Minimum direct gap and electron affinity for a set of films that contain aluminium

Listed below are the minimum direct gap and electron affinity of 9 films that contain aluminium. None of the values is taken from experiment: each was calculated with HSEsol, with VASP used for the runs. Prior to these calculations, each crystal structure was relaxed with PBE.

| crystal | crystal structure | film | minimum direct gap (eV) | electron affinity (eV) |
|---|---|---|---|---|
| Al2O3(10-11) | R-3c | 6.0 Å | 6.52 | 3.0 |
| AlInSbP(11-20) | P3m1 | 4.3 Å | 2.49 | 3.5 |
| ScAlN2(110) | P4/mmm | 8.7 Å | 2.49 | 1.9 |
| Al2AsP(11-20) | P3m1 | 7.9 Å | 2.47 | 3.7 |
| Al3InSb2P2(010) | Cm | 4.2 Å | 2.46 | 3.5 |
| Al2InP3(11-20) | P3m1 | 8.0 Å | 2.28 | 4.0 |
| AlP(110) | zinc blende | 9.7 Å | 1.98 | 4.6 |
| AlAs(110) | zinc blende | 10.1 Å | 1.91 | 4.4 |
| Al2InAs3(010) | Imm2 | 6.2 Å | 1.31 | 4.9 |

The largest electron affinity in the table is found for Al2InAs3(010), at 4.9 eV, and the smallest electron affinity for ScAlN2(110), at 1.9 eV. A tendency can be seen in the table: where the minimum direct gap is larger, the electron affinity is usually smaller. Exceptions do occur. For Al2O3(10-11), a minimum direct gap of 6.52 eV is found together with an electron affinity of 3.0 eV, and for ScAlN2(110), a minimum direct gap of 2.49 eV together with an electron affinity of 1.9 eV. Thus Al2O3(10-11) has the larger minimum direct gap, but its electron affinity is larger. Although the minimum direct gap is almost equal for ScAlN2(110) (2.49 eV) and Al3InSb2P2(010) (2.46 eV), a clear difference in electron affinity is found, 1.9 eV compared with 3.5 eV. Averaged over the 3 crystals that contain arsenic, the electron affinity comes to 4.3 eV, against 3.4 eV for the crystals that do not.